Longitudinal speed of sound, bulk modulus and mean nearest-neighbour distance across a set of crystals of space group Amm2

The values in this table were calculated, not taken from elsewhere: longitudinal speed of sound, bulk modulus and mean nearest-neighbour distance for 16 crystals of space group Amm2, from PET-OMAD-S runs in UPET.

```
crystal     longitudinal speed of sound (km/s)  bulk modulus (GPa)  mean nearest-neighbour distance (Å)
InAuSn                                    2.81                67.9                               2.8407
K4Ag2AsP                                  3.32                21.9                               2.8982
Cd4TeSeS2                                 3.66                52.1                               2.5804
AlIn3Sb3As                                3.70                44.3                               2.6865
Ca2InSb                                   3.74                37.7                               3.0917
La2ZnSi                                   4.13                56.9                               2.8590
Zn4Te2SeS                                 4.14                56.7                               2.4454
Ca2GaSb                                   4.14                40.8                               2.9592
Ca2AlSb                                   4.53                39.6                               2.9855
Li2Nb3TeS6                                4.58                63.1                               2.4717
ScZrGa2Ge2                                4.85                94.3                               2.7769
Al2In2SbP3                                4.99                64.2                               2.4624
GaIn3AsN3                                 4.99               106.5                               2.1247
YSc2In2N5                                 7.13               176.9                               2.2631
Mo2Si3Ge                                  7.47               194.1                               2.6014
TiVB2                                     9.46               218.3                               2.0311
```

Crystals with a higher longitudinal speed of sound mostly had a higher bulk modulus as well. One exception was Ca2AlSb: its longitudinal speed of sound was higher than that of InAuSn (4.53 km/s against 2.81 km/s), yet its bulk modulus was lower (39.6 GPa against 67.9 GPa). With only one element replaced by the next one down its group, the longitudinal speed of sound went down each time (Ca2AlSb 4.53 km/s, Ca2GaSb 4.14 km/s, Ca2InSb 3.74 km/s).